# Elastic constant C11, band gap and shear modulus for crystals that contain sulfur

Below are the elastic constant C11, band gap and shear modulus of 14 crystals that contain sulfur. All values were calculated at the PBE level with the unnamed code.

\begin{tabular}{lrrr}
\hline
crystal & C11 (GPa) & band gap (eV) & shear modulus (GPa) \\
\hline
LaLu3S4 (Pm-3m) & 235 & 0.000 & 37.98 \\
Sc4S3O3 (R32) & 183 & 1.378 & 46.84 \\
ScBS3 (R-3c) & 138 & 1.350 & 32.75 \\
Al2CdS4 (spinel) & 103 & 2.466 & 33.82 \\
CdZnS2 (R3m) & 93 & 1.276 & 23.03 \\
Li6WSiS8 (P-42m) & 28 & 0.000 & 4.51 \\
Na2S (P6\_3/mmc) & 49 & 1.684 & 6.16 \\
Ba2MnHgS4 (P4/mmm) & 58 & 0.000 & 10.91 \\
Mg2PbSe2S (P-3m1) & 93 & 1.088 & 32.21 \\
CeS (rock salt) & 232 & 0.000 & 52.00 \\
CdS (wurtzite) & 78 & 1.113 & 17.27 \\
CuInS2 (P6\_3/mmc) & 69 & 0.776 & 14.40 \\
ScS (rock salt) & 240 & 0.000 & 54.67 \\
Li3SI (R3) & 47 & 3.545 & 15.73 \\
\hline
\end{tabular}

Within this table, knowing the elastic constant C11 of a crystal tells one little about its band gap.